**Minimum direct gap, Young's modulus, longitudinal speed of sound and bulk modulus of crystals that contain arsenic from calculation**

We calculated the minimum direct gap, Young's modulus, longitudinal speed of sound and bulk modulus of 16 crystals that contain arsenic using PBEsol as implemented in VASP 6.6.1, and the results are collected in the following table.

| crystal | structure | minimum direct gap (eV) | Young's modulus (GPa) | longitudinal speed of sound (km/s) | bulk modulus (GPa) |
|---|---|---|---|---|---|
| Al2SbAs | P-4m2 | 0.6 | 84.5 | 5.148 | 61.7 |
| Cd2Sn2AsP3 | C2 | 0.1 | 74.1 | 4.441 | 62.0 |
| In3AsP2 | Imm2 | 0.2 | 78.4 | 4.516 | 62.8 |
| Al4Sb2AsP | P3m1 | 0.3 | 83.3 | 5.333 | 63.3 |
| Ga5InAs6 | P31m | 0.2 | 97.7 | 4.702 | 67.0 |
| GaInAsP | R3m | 0.3 | 92.7 | 4.808 | 67.3 |
| Ga2InAsP2 | Cm | 0.8 | 105.3 | 5.184 | 73.1 |
| Al3BAs4 | R3m | 0.3 | 110.6 | 5.907 | 79.2 |
| Ga4AsP3 | I-42m | 1.4 | 125.7 | 5.753 | 80.8 |
| Al2Ga3AsP4 | Cm | 1.7 | 120.7 | 6.298 | 82.7 |
| Al2Ga2B3As7 | I-4m2 | 0.6 | 143.8 | 5.943 | 91.7 |
| GaB3SbAs3 | Pmm2 | 0.3 | 195.4 | 6.241 | 107.6 |
| B4Sb2AsP | I-42m | 0.7 | 249.5 | 7.046 | 126.0 |
| B3SbAs2 | Imm2 | 1.3 | 256.4 | 6.981 | 126.9 |
| AlBAsN | R3m | 0.6 | 252.8 | 8.270 | 152.9 |
| HfRhAs | half-Heusler | 0.5 | 164.3 | 4.795 | 169.5 |

- Of all entries, HfRhAs shows the highest bulk modulus, 169.5 GPa, and Al2SbAs the lowest, 61.7 GPa.
- The bulk modulus and the Young's modulus tend to increase together, so that crystals whose bulk modulus is higher mostly show a higher Young's modulus.
- For In3AsP2 and Al2SbAs the tendency does not hold. With 62.8 GPa, the bulk modulus of In3AsP2 is higher than the 61.7 GPa of Al2SbAs, yet its Young's modulus, 78.4 GPa, is lower than 84.5 GPa.
- A mean bulk modulus of 114.0 GPa is found for the 6 crystals that contain boron, against 79.0 GPa for the remaining crystals.